Crystals of space group P-3m1 that contain ruthenium: elastic constant C13, elastic constant C11 and Debye temperature

The table below lists the elastic constant C13, elastic constant C11 and Debye temperature of 10 crystals of space group P-3m1 that contain ruthenium. I calculated all values with PET-OMat-S in UPET.

| crystal | C13 (GPa) | C11 (GPa) | elastic Debye temperature (K) |
|---|---|---|---|
| NbCrRu4N6 | 176.2 | 444.57 | 441.98 |
| TaRuN2 | 238.8 | 350.01 | 432.83 |
| CoRu4 | 143.2 | 492.32 | 512.59 |
| Sc5RuN6 | 146.2 | 333.43 | 696.18 |
| RuMoN2 | 240.0 | 379.59 | 542.64 |
| PtRu4 | 166.6 | 496.29 | 387.75 |
| Ti2RuC2N | 198.7 | 417.86 | 670.98 |
| Co2RuSi6 | 132.0 | 212.16 | 444.70 |
| TiNb3Al2Ru6 | 150.4 | 351.52 | 450.57 |
| HfRuN2 | 221.1 | 275.41 | 401.80 |

Of all entries, Sc5RuN6 has the highest Debye temperature, at 696.18 K, and PtRu4 the lowest, at 387.75 K. In this table, Debye temperature and elastic constant C13 are not related in any clear way. The Debye temperature of NbCrRu4N6 (441.98 K) is close to that of Co2RuSi6 (444.70 K). Their elastic constants C13, 176.2 GPa and 132.0 GPa, differ clearly.